## Minimum direct gaps of crystals of space group P4/mmm

Below are calculated values of the minimum direct gaps for 16 crystals of space group P4/mmm. The method throughout was PBEsol, run in GPAW. The crystal structures had been relaxed beforehand with PBE. The column of mean atomic mass comes from the chemical formula, not from the calculations.

| crystal | minimum direct gap (eV) | mean atomic mass (u) |
|---|---|---|
| BaSn2PbO6 | 1.38 | 68 |
| Rb2Hf2O5 | 1.86 | 68 |
| Sr2HfPbO6 | 1.02 | 66 |
| BaCaHf2O6 | 3.81 | 63 |
| TaInSn2O6 | 1.72 | 63 |
| Ba2ZrSnO6 | 3.11 | 58 |
| SrZr2PbO6 | 2.99 | 57 |
| LiSn2BiO6 | 2.52 | 55 |
| BaHfAl2O6 | 2.43 | 47 |
| Sr3HfTi2O9 | 2.06 | 45 |
| SrHfAl2O6 | 2.69 | 42 |
| Sr2ZrTiO6 | 2.09 | 41 |
| Ca2TaAlO6 | 2.21 | 38 |
| LaYAl2O6 | 3.43 | 38 |
| Sc2AlGaN4 | 0.72 | 30 |
| SrTiAl2O6 | 0.84 | 29 |

As far as this table goes, knowing the minimum direct gap of a crystal tells one little about its mean atomic mass. Minimum direct gap runs from 0.72 eV for Sc2AlGaN4 up to 3.81 eV for BaCaHf2O6.